# Calculated maximum gap near the Fermi level, distance to the site's neighbours, substitution energy and change in volume per atom of point defects in crystals that contain potassium

The following table gives the maximum gap near the Fermi level, distance to the site's neighbours, substitution energy and change in volume per atom of 12 point defects in crystals that contain potassium, as calculated with PBE in VASP 6.6.1.

| crystal | crystal structure | defect | max. gap near the Fermi level (eV) | mean distance to neighbours (Å) | substitution energy (eV) | change in volume (%) |
|---|---|---|---|---|---|---|
| K2NaInP2 | C2/c | Pb-doped, cell of 24 atoms | 0.43 | 2.8037 | 1.12 | 1.969 |
| KNbSe2 | P6_3/mmc | Br-doped, −2% biaxial strain in the (0001) plane, cell of 32 atoms | 0.52 | 2.7351 | 1.45 | 0.908 |
| K2O | P-3 | Cl-doped, cell of 27 atoms | 1.07 | 3.3455 | 0.01 | 14.346 |
| KNaTa2O6 | P4/mmm | W-doped, cell of 30 atoms | 1.72 | 1.9598 | 2.85 | -0.786 |
| KYC4 | C2/m | Ca-doped, cell of 36 atoms | 2.33 | 2.6638 | 2.73 | 1.113 |
| KAuC2N2 | R-3 | Sr-doped, cell of 36 atoms | 2.55 | 2.6315 | -0.41 | -4.553 |
| RbKH2 | R-3m | Ba-doped, cell of 28 atoms | 2.73 | 2.7719 | 0.35 | 1.208 |
| K2NaCl3 | P-3m1 | Pb-doped, cell of 24 atoms | 3.49 | 3.1325 | 3.29 | 3.387 |
| KSrVO4 | Pnma | Y-doped, cell of 28 atoms | 3.57 | 2.4731 | 0.30 | -1.363 |
| K6BrCl5 | P2/m | Sr-doped, cell of 24 atoms | 4.39 | 3.0020 | 0.89 | 2.917 |
| Rb2KGaF6 | Fm-3m | Tl-doped, cell of 40 atoms | 4.72 | 2.6008 | 2.39 | 1.991 |
| K2MgZnF6 | Fm-3m | Na-doped, cell of 30 atoms | 5.35 | 2.8548 | 0.54 | -1.030 |

The largest change in volume per atom in the table was found for Cl-doped K2O (14.346 %), the smallest for Sr-doped KAuC2N2 (-4.553 %). The change in volume per atom and the distance to the site's neighbours tended to rise together: where the change in volume per atom was larger, the distance to the site's neighbours was usually larger as well. This did not hold for Tl-doped Rb2KGaF6 and Na-doped K2MgZnF6. The change in volume per atom of Tl-doped Rb2KGaF6, 1.991 %, exceeded that of Na-doped K2MgZnF6, -1.030 %, but the distance to the site's neighbours of Tl-doped Rb2KGaF6 was smaller, at 2.6008 Å against 2.8548 Å.